Computed lattice parameter a and density of crystals with the half-Heusler structure that contain carbon

Below are 9 crystals with the half-Heusler structure that contain carbon. Their lattice parameter a and density come from PBEsol calculations carried out in Quantum ESPRESSO 7.5. The formula alone fixes the mean atomic mass, so this column is not a calculated result.

| crystal | mean atomic mass (u) | a (Å) | density (g/cm³) |
|---|---|---|---|
| LiAlC | 15 | 4.889 | 2.6 |
| LiGaC | 30 | 4.933 | 4.9 |
| CuSiC | 35 | 5.194 | 4.9 |
| NiSiC | 33 | 5.004 | 5.2 |
| CoSiC | 33 | 4.955 | 5.4 |
| LiInC | 45 | 5.356 | 5.8 |
| PdSiC | 49 | 5.391 | 6.2 |
| LiTlC | 74 | 5.520 | 8.8 |
| PtSiC | 78 | 5.421 | 9.8 |

The density ranges from 2.6 g/cm³ for LiAlC to 9.8 g/cm³ for PtSiC. Comparing any two crystals, the one with the higher mean atomic mass usually has the higher density too. For CuSiC and NiSiC, the mean atomic mass is 35 u and 33 u, and the density is 4.9 g/cm³ and 5.2 g/cm³. Here the crystal with the higher mean atomic mass has the lower density, against the tendency. The heavier atoms of CuSiC do not make it denser than NiSiC, because they are spread over more space. Its volume per atom, 11.67 Å³, exceeds the 10.44 Å³ of NiSiC, and density is mass divided by volume per atom.